Calculated minimum direct gap, ionisation energy and electron affinity for films that contain silicon

Here we have 6 films that contain silicon, and the table gives their minimum direct gap, ionisation energy and electron affinity as we calculate them with r2SCAN+D3(BJ) in VASP 6.6.1. The geometry comes from another method: we relax each crystal structure with r2SCAN before computing anything else.

| crystal | crystal structure | film | minimum direct gap (eV) | ionisation energy (eV) | electron affinity (eV) |
|---|---|---|---|---|---|
| SiGe3(010) | Imm2 | 6.5 Å, H-capped | 1.19 | 4.634 | 3.5 |
| SiO2(100) | C222_1 | 4.3 Å | 6.41 | 8.767 | 2.4 |
| SiGeO4(001) | P-42_1m | 16.7 Å | 1.65 | 6.627 | 5.0 |
| Mg2Si(110) | antifluorite | 11.2 Å | 0.74 | 4.082 | 3.5 |
| NaAlSi(100) | P4/nmm | 8.2 Å | 0.34 | 3.416 | 3.2 |
| Li2SiO3(110) | Cmc2_1 | 14.0 Å | 5.07 | 6.033 | 1.0 |

When the minimum direct gap goes up, the ionisation energy mostly goes up with it. Not every pair follows it. Li2SiO3(110) has a minimum direct gap of 5.07 eV and SiGeO4(001) one of 1.65 eV, but the ionisation energy of Li2SiO3(110) is 6.033 eV, which is lower than the 6.627 eV of SiGeO4(001). Of all these crystals, NaAlSi(100) shows the smallest minimum direct gap at 0.34 eV, while SiO2(100) reaches 6.41 eV, the largest minimum direct gap here.